Below are the band gaps of 10 crystals of three elements. None of these numbers are measured. They come from PW91 calculations done in GPAW. For the structures themselves, a relaxation with PBEsol was done first, and these calculations start from it. The average atomic mass is just a consequence of the composition, so it is not an output of the calculations.

```
crystal,structure,band gap (eV),mean atomic mass (u)
Mg2ZnO3,C2/m,2.778,27.0
TiTe2O6,P2_1/c,2.736,44.3
BaCaF4,R-3m,6.602,42.2
NbGa10Mo,R-3,0.000,73.8
BaSr3F8,C2/m,6.970,46.0
Zn2SeS,R3m,1.505,60.4
OsAsS,P2_1/c,1.239,99.1
Al3As2P,Cmc2_1,1.851,43.6
ZnNiSn2,P-3m1,0.000,90.4
FeCo2Pd5,Pm,0.000,88.2
```

If you compare mean atomic masses and band gaps, the crystals with the higher mean atomic masses mostly have the smaller band gaps. The trend does not hold everywhere. BaSr3F8 has a higher mean atomic mass than Mg2ZnO3 (46.0 u vs. 27.0 u), and still its band gap (6.970 eV) is larger than that of Mg2ZnO3 (2.778 eV). A similar case is OsAsS against NbGa10Mo. The mean atomic mass of OsAsS is higher (99.1 u versus 73.8 u), but its band gap of 1.239 eV is larger than the 0.000 eV of NbGa10Mo.